Shear modulus, lattice parameter a, Poisson's ratio and longitudinal speed of sound in crystals with the antifluorite structure, calculated values

The shear modulus, lattice parameter a, Poisson's ratio and longitudinal speed of sound shown for these 11 crystals with the antifluorite structure come from PBEsol calculations run in Quantum ESPRESSO 7.5.

```json
[
  {"crystal": "Ga2Hg", "shear modulus (GPa)": 2.92, "a (Å)": 6.383, "Poisson's ratio": 0.472, "longitudinal speed of sound (km/s)": 2.542},
  {"crystal": "K2Se", "shear modulus (GPa)": 8.82, "a (Å)": 7.585, "Poisson's ratio": 0.290, "longitudinal speed of sound (km/s)": 3.530},
  {"crystal": "Ga2Pd", "shear modulus (GPa)": 18.91, "a (Å)": 5.896, "Poisson's ratio": 0.419, "longitudinal speed of sound (km/s)": 4.127},
  {"crystal": "In2Pd", "shear modulus (GPa)": 27.59, "a (Å)": 6.347, "Poisson's ratio": 0.364, "longitudinal speed of sound (km/s)": 3.843},
  {"crystal": "In2Pt", "shear modulus (GPa)": 31.01, "a (Å)": 6.352, "Poisson's ratio": 0.370, "longitudinal speed of sound (km/s)": 3.704},
  {"crystal": "Al2Pd", "shear modulus (GPa)": 36.52, "a (Å)": 5.886, "Poisson's ratio": 0.361, "longitudinal speed of sound (km/s)": 5.678},
  {"crystal": "Al2Pt", "shear modulus (GPa)": 41.42, "a (Å)": 5.893, "Poisson's ratio": 0.365, "longitudinal speed of sound (km/s)": 4.918},
  {"crystal": "Al2Ru", "shear modulus (GPa)": 42.82, "a (Å)": 5.811, "Poisson's ratio": 0.356, "longitudinal speed of sound (km/s)": 6.044},
  {"crystal": "Li2O", "shear modulus (GPa)": 71.07, "a (Å)": 4.582, "Poisson's ratio": 0.168, "longitudinal speed of sound (km/s)": 9.294},
  {"crystal": "Zn2C", "shear modulus (GPa)": 84.87, "a (Å)": 5.128, "Poisson's ratio": 0.263, "longitudinal speed of sound (km/s)": 6.127},
  {"crystal": "Be2B", "shear modulus (GPa)": 114.30, "a (Å)": 4.554, "Poisson's ratio": 0.194, "longitudinal speed of sound (km/s)": 12.186}
]
```

- A higher longitudinal speed of sound mostly goes with a lower Poisson's ratio.
- Al2Pt has a higher longitudinal speed of sound than K2Se (4.918 km/s against 3.530 km/s). Its Poisson's ratio, at 0.365, is nevertheless higher than the 0.290 of K2Se.
- The Poisson's ratio follows no single direction along Al2Pd 0.361, Ga2Pd 0.419, In2Pd 0.364, where only one element changes down its group.